## Crystals that contain phosphorus: formation energy, mean nearest-neighbour distance, net spin moment per atom and density

The table below gives the formation energy, mean nearest-neighbour distance, net spin moment per atom and density of 6 crystals that contain phosphorus, calculated with PBEsol in VASP 6.6.1.

\begin{tabular}{lrrrrr}
\hline
crystal & structure & formation energy (eV/atom) & mean nearest-neighbour distance (Å) & net moment per atom (μB) & density (g/cm³) \\
\hline
FeMoSbP & P3m1 & -0.235 & 2.381 & 0.259 & 8.293 \\
Fe4AsP & P4mm & -0.317 & 2.247 & 0.000 & 7.896 \\
FeCoSb2PS & Pm & -0.373 & 2.316 & 0.121 & 7.205 \\
FeNiP & P-62m & -0.578 & 2.208 & 0.387 & 7.633 \\
Fe2P & Pnma & -0.594 & 2.166 & 0.501 & 7.558 \\
MnFeP2 & Pmn2\_1 & -0.750 & 2.222 & 0.225 & 6.497 \\
\hline
\end{tabular}

The largest mean nearest-neighbour distance in the table belongs to FeMoSbP, at 2.381 Å, and the smallest to Fe2P, at 2.166 Å. There is a general tendency for a higher formation energy to be accompanied by a larger mean nearest-neighbour distance. Fe4AsP is an exception: its formation energy is higher than that of FeCoSb2PS (-0.317 eV/atom against -0.373 eV/atom), yet its mean nearest-neighbour distance is smaller (2.247 Å against 2.316 Å).